SevenNet 0.13.0 calculations with SevenNet-0 supplied the volume per atom, shear modulus, transverse speed of sound and maximum zone-centre phonon frequency without LO shift of the 15 crystals that contain copper tabulated below.

<table>
<tr><th>crystal</th><th>volume per atom (Å³)</th><th>shear modulus (GPa)</th><th>transverse speed of sound (km/s)</th><th>max. phonon at Γ, no LO shift (cm⁻¹)</th></tr>
<tr><td>Rb2Cu3S4 (Fmmm)</td><td>24.04</td><td>7.5</td><td>1.409</td><td>293.8</td></tr>
<tr><td>Mg2CuAgAs2 (P-4m2)</td><td>18.14</td><td>11.8</td><td>1.443</td><td>228.8</td></tr>
<tr><td>K2CuAuO4 (Amm2)</td><td>19.36</td><td>15.8</td><td>1.915</td><td>587.5</td></tr>
<tr><td>CuAgPdSn (Pm)</td><td>16.74</td><td>17.3</td><td>1.328</td><td>172.2</td></tr>
<tr><td>MnAlInCu (P4mm)</td><td>15.15</td><td>17.8</td><td>1.578</td><td>299.2</td></tr>
<tr><td>Al2CuAg (Cm)</td><td>15.18</td><td>18.0</td><td>1.709</td><td>308.3</td></tr>
<tr><td>NiCuPdSb (Pmmm)</td><td>14.89</td><td>18.0</td><td>1.359</td><td>180.5</td></tr>
<tr><td>HfZnCu2S4 (I-42m)</td><td>20.21</td><td>18.1</td><td>1.881</td><td>365.2</td></tr>
<tr><td>NiCu2Sn (Amm2)</td><td>13.81</td><td>27.8</td><td>1.743</td><td>226.6</td></tr>
<tr><td>Co3Cu3Sn2 (Pmm2)</td><td>13.50</td><td>30.4</td><td>1.807</td><td>217.5</td></tr>
<tr><td>Al3Cu5 (P2/m)</td><td>12.81</td><td>33.6</td><td>2.282</td><td>326.3</td></tr>
<tr><td>Co2CuRu (C2/m)</td><td>12.02</td><td>34.7</td><td>1.885</td><td>248.1</td></tr>
<tr><td>CoCu3 (Cu3Au type)</td><td>11.76</td><td>44.9</td><td>2.258</td><td>221.9</td></tr>
<tr><td>CuIr (P-3m1)</td><td>13.49</td><td>59.2</td><td>1.940</td><td>193.0</td></tr>
<tr><td>Al3Co2CuRu2 (P2/m)</td><td>12.75</td><td>60.2</td><td>2.822</td><td>346.8</td></tr>
</table>

Al3Co2CuRu2 shows the highest transverse speed of sound in the table (2.822 km/s), while CuAgPdSn shows the lowest (1.328 km/s). The shear modulus and the transverse speed of sound mostly rise together in this table. Compared with K2CuAuO4, NiCu2Sn has a higher shear modulus, 27.8 GPa against 15.8 GPa. Even so, its transverse speed of sound of 1.743 km/s is lower than that of K2CuAuO4, 1.915 km/s. A further exception is CuAgPdSn: its shear modulus of 17.3 GPa is higher than the 7.5 GPa of Rb2Cu3S4, yet its transverse speed of sound of 1.328 km/s is lower than that of Rb2Cu3S4 (1.409 km/s). A mean transverse speed of sound of 2.193 km/s holds for the 4 crystals that contain cobalt. For the remaining crystals it is 1.690 km/s. Close in shear modulus at 59.2 GPa and 60.2 GPa, CuIr and Al3Co2CuRu2 stand well apart in transverse speed of sound, at 1.940 km/s and 2.822 km/s.